# Tantalum-doped crystals: distance to the site's neighbours and change in volume per atom

For 15 tantalum-doped crystals, the distance to the site's neighbours and change in volume per atom were calculated with SevenNet-l3i5 in SevenNet 0.13.0 and are given in the table.

\begin{tabular}{lrrrr}
\hline
crystal & crystal structure & defect & mean distance to neighbours (Å) & change in volume (\%) \\
\hline
HfO2 & P4\_2/nmc & Ta-doped, cell of 24 atoms & 1.9275 & -0.9 \\
WO3 & Cmcm & Ta-doped, cell of 32 atoms & 1.9813 & 1.0 \\
Ti3MnO8 & P6\_3mc & Ta-doped, cell of 24 atoms & 2.0120 & 4.7 \\
ZrHf2TiO8 & P-42m & Ta-doped, cell of 24 atoms & 2.1866 & -0.3 \\
ZrHfN2 & P4/mmm & Ta-doped, cell of 32 atoms & 2.2895 & -0.5 \\
NbW2CN2 & P3m1 & Ta-doped, cell of 24 atoms & 2.3045 & -0.2 \\
CuInS2 & I-42d & Ta-doped, cell of 32 atoms & 2.3670 & 2.7 \\
ZnS & wurtzite & Ta-doped, cell of 36 atoms & 2.3862 & 1.2 \\
InCuSe2 & I-42d & Ta-doped, cell of 32 atoms & 2.4733 & -0.4 \\
TiSi2 & Fddd & Ta-doped, −3\% biaxial strain in the (010) plane, cell of 36 atoms & 2.6720 & 0.2 \\
V & bcc & Ta-doped, cell of 32 atoms & 2.6814 & 1.0 \\
ZrHfTi2Si8 & Pm & Ta-doped, cell of 24 atoms & 2.7472 & 0.4 \\
W3Mo2 & I4/mmm & Ta-doped, cell of 25 atoms & 2.7697 & 0.4 \\
WMo & C2/m & Ta-doped, cell of 24 atoms & 2.7865 & 0.3 \\
Hf2Ge & I4/mcm & Ta-doped, cell of 24 atoms & 3.1906 & -0.8 \\
\hline
\end{tabular}

Distance to the site's neighbours ranges from 1.9275 Å for Ta-doped HfO2 to 3.1906 Å for Ta-doped Hf2Ge. No clear link between change in volume per atom and distance to the site's neighbours appears here. Mean distance to the site's neighbours: 2.0269 Å for the 4 crystals that contain oxygen, 2.6062 Å for the rest.